Results for point defects in crystals that contain chlorine: defect formation energy and maximum gap near the Fermi level

I calculated the defect formation energy and maximum gap near the Fermi level of 6 point defects in crystals that contain chlorine with PBEsol, using VASP, and the values are collected below.

\begin{tabular}{lrrrr}
\hline
crystal & crystal structure & defect & defect formation energy (eV) & max. gap near the Fermi level (eV) \\
\hline
Na3Ag2Cl5 & Immm & Na vacancy (site 1 of 2), cell of 29 atoms & 3.29 & 2.04 \\
BiSeCl & Pnma & Cl vacancy, cell of 23 atoms & 2.46 & 1.02 \\
CdHClO & P6\_3mc & Cd interstitial, cell of 33 atoms & 2.28 & 1.06 \\
Rb3Cr2Cl9 & P6\_3/mmc & Cr interstitial, cell of 29 atoms & 1.00 & 0.22 \\
AgCl & rock salt & Ag vacancy, cell of 31 atoms & 0.10 & 0.92 \\
Cs2GeCl6 & Fm-3m & Cs interstitial, cell of 37 atoms & -0.16 & 2.53 \\
\hline
\end{tabular}

Knowing the defect formation energy of a crystal here says little about its maximum gap near the Fermi level. At the top of the range in maximum gap near the Fermi level is the Cs interstitial in Cs2GeCl6 with 2.53 eV, at the bottom the Cr interstitial in Rb3Cr2Cl9 with 0.22 eV.

I treat the defects as neutral and give their energies for exchange of atoms with the pure elements.